I used UPET 0.3.1 with PET-MAD-S 1.6 to calculate the defect formation energy and maximum shift of a host atom for 18 boron vacancies. The table gives the values I obtained.

| crystal | crystal structure | defect | defect formation energy (eV) | max. shift of a host atom (Å) |
|---|---|---|---|---|
| InBP2 | R3m | B vacancy, cell of 27 atoms | −1.10 | 1.759 |
| NbB2 | P6/mmm | B vacancy, cell of 23 atoms | −0.65 | 0.036 |
| BAsC2 | Pmm2 | B vacancy, +1% biaxial strain in the (100) plane, cell of 31 atoms | 0.42 | 0.260 |
| TaWB2 | R-3m | B vacancy, cell of 27 atoms | 0.53 | 0.057 |
| LaB5C | P4mm | B vacancy (1-fold site), cell of 55 atoms | 0.81 | 0.264 |
| B12BiSb2As3P6 | Pm | B vacancy (site 7 of 9), cell of 23 atoms | 1.00 | 0.255 |
| ZrNb3B8 | P6/mmm | B vacancy (site 1 of 2), cell of 23 atoms | 1.22 | 0.077 |
| Mo3B2 | P4/mbm | B vacancy, cell of 29 atoms | 1.55 | 0.039 |
| Cr3B2 | P4/mbm | B vacancy, cell of 29 atoms | 1.77 | 0.042 |
| MoB2 | P6_3/mmc | B vacancy (site 1 of 3), cell of 47 atoms | 1.84 | 0.069 |
| CrWB8 | C2/m | B vacancy (site 3 of 4), cell of 29 atoms | 2.13 | 0.135 |
| YRu3B2 | P6/mmm | B vacancy, cell of 35 atoms | 2.23 | 0.174 |
| LaB6 | Pm-3m | B vacancy, cell of 27 atoms | 2.43 | 0.120 |
| GaB2As3 | Imm2 | B vacancy, cell of 29 atoms | 2.49 | 0.144 |
| TiB2 | P6/mmm | B vacancy, cell of 23 atoms | 2.85 | 0.045 |
| ThTiB4 | Cmmm | B vacancy (site 1 of 3), cell of 23 atoms | 2.88 | 0.239 |
| Ta3B2 | P4/mbm | B vacancy, cell of 29 atoms | 3.07 | 0.143 |
| TiNbB2 | Amm2 | B vacancy (site 2 of 2), cell of 27 atoms | 3.18 | 0.113 |

The defect formation energy ranges from −1.10 eV for the B vacancy in InBP2 to 3.18 eV for the B vacancy in TiNbB2. As far as this table shows, the maximum shift of a host atom does not follow the defect formation energy in any obvious way.